### Crystals that contain selenium: minimum optical phonon frequency and elastic constant C44

The table lists the minimum optical phonon frequency and elastic constant C44 of 7 crystals that contain selenium, calculated with r2SCAN in VASP.

```
crystal             min. optical phonon at Γ (cm⁻¹)  C44 (GPa)
AlHgSbSe (R3m)                                 28.1       21.3
InCuSe2 (P-4m2)                                39.4       32.2
MgCd2Te2Se (P3m1)                              27.6       12.8
ZrSe (WC type)                                227.3      121.5
TiSe (WC type)                                254.4      121.3
TiCdCu2Se4 (I-42m)                             49.7       20.4
HfSe (WC type)                                209.7      131.2
```

HfSe has the highest elastic constant C44 in the table (131.2 GPa), MgCd2Te2Se the lowest elastic constant C44 (12.8 GPa). The elastic constant C44 mostly follows the minimum optical phonon frequency, being higher in crystals whose minimum optical phonon frequency is higher. The tendency fails for TiSe compared with HfSe: minimum optical phonon frequency 254.4 cm⁻¹ against 209.7 cm⁻¹, yet elastic constant C44 121.3 GPa against 131.2 GPa, so its elastic constant C44 is lower despite its higher minimum optical phonon frequency.